This table collects our r2SCAN results for the density of states near the Fermi level and distance to the site's neighbours of 9 point defects in crystals that contain tin. We run all calculations in the unnamed plane-wave code.

```
crystal	crystal structure	defect	DOS within 0.4 eV of the Fermi level (states/eV per atom)	mean distance to neighbours (Å)
Si4Sn3	R3m	4.17% Al	0.127	2.5558
GeSn	P3m1	Sb-doped, cell of 24 atoms	0.145	2.7807
Na6ZnSn2	C2/m	25% Sb	0.200	2.6188
Si7Sn5	Cm	14.3% As	0.239	2.6942
HfGe2Sn	R3m	12.5% As	0.240	2.6643
Cu3Sn	P6_3/mmc	Bi-doped, cell of 24 atoms	0.255	2.8407
Au5Sn	R32	12.5% Rh	0.328	2.8882
AuSn	NiAs type	Ir-doped, cell of 32 atoms	0.389	2.7468
Nb4Sn3	I4/mmm	Al-doped, cell of 35 atoms	0.535	3.1407
```

Al-doped Nb4Sn3 has the highest density of states near the Fermi level in the table, 0.535 states/eV per atom, and Si4Sn3 with 4.17% Al has the lowest density of states near the Fermi level, 0.127 states/eV per atom. Sorting the rows by density of states near the Fermi level shows that the distance to the site's neighbours mostly grows along with it, so a higher density of states near the Fermi level tends to mean a larger distance to the site's neighbours.

HfGe2Sn with 12.5% As and Sb-doped GeSn go against this tendency. The density of states near the Fermi level of HfGe2Sn with 12.5% As is higher (0.240 states/eV per atom against 0.145 states/eV per atom), yet its distance to the site's neighbours is smaller (2.6643 Å against 2.7807 Å). The comparison of Ir-doped AuSn with Bi-doped Cu3Sn gives a further exception. Although Ir-doped AuSn has the higher density of states near the Fermi level, with 0.389 states/eV per atom against 0.255 states/eV per atom, its distance to the site's neighbours (2.7468 Å) is smaller than the value for Bi-doped Cu3Sn (2.8407 Å).